Crystals that contain selenium: effective electron mass, transverse speed of sound and effective hole mass

For 10 crystals that contain selenium, the table gives the effective electron mass, transverse speed of sound and effective hole mass obtained from PBEsol+D3(BJ) calculations in SIESTA 5.4.2.

| crystal | structure | electron mass (mₑ) | transverse speed of sound (km/s) | hole mass (mₑ) |
|---|---|---|---|---|
| Cd3HgSe2S2 | Pmm2 | 0.05 | 1.41 | 0.16 |
| Zn4TeSeS2 | P-42m | 0.14 | 2.32 | 0.27 |
| MgCd3Se2S2 | R3m | 0.12 | 1.75 | 0.31 |
| Zn4Te3Se | P-43m | 0.09 | 1.99 | 0.20 |
| MgCd4Se5 | I-4m2 | 0.09 | 1.63 | 0.25 |
| Zn4Te2SeS | P-42m | 0.11 | 2.06 | 0.22 |
| Cd4HgSe5 | I-4m2 | 0.03 | 1.47 | 0.10 |
| Zn2HgTe2Se | I-4m2 | 0.04 | 1.59 | 0.09 |
| Mg2HgTe2Se | I-4m2 | 0.10 | 1.45 | 0.26 |
| Ca4Te3Se | Pm-3m | 0.30 | 2.61 | 0.30 |

Among these crystals, Ca4Te3Se has the highest transverse speed of sound, at 2.61 km/s, while Cd3HgSe2S2 has the lowest, at 1.41 km/s. In general, a higher transverse speed of sound goes with a larger effective electron mass in this table. An exception is Cd4HgSe5 against Cd3HgSe2S2: Cd4HgSe5 has the higher transverse speed of sound of the two (1.47 km/s against 1.41 km/s), yet its effective electron mass of 0.03 mₑ is smaller than that of Cd3HgSe2S2 (0.05 mₑ). The 4 crystals that contain mercury have a mean transverse speed of sound of 1.48 km/s, the others one of 2.06 km/s.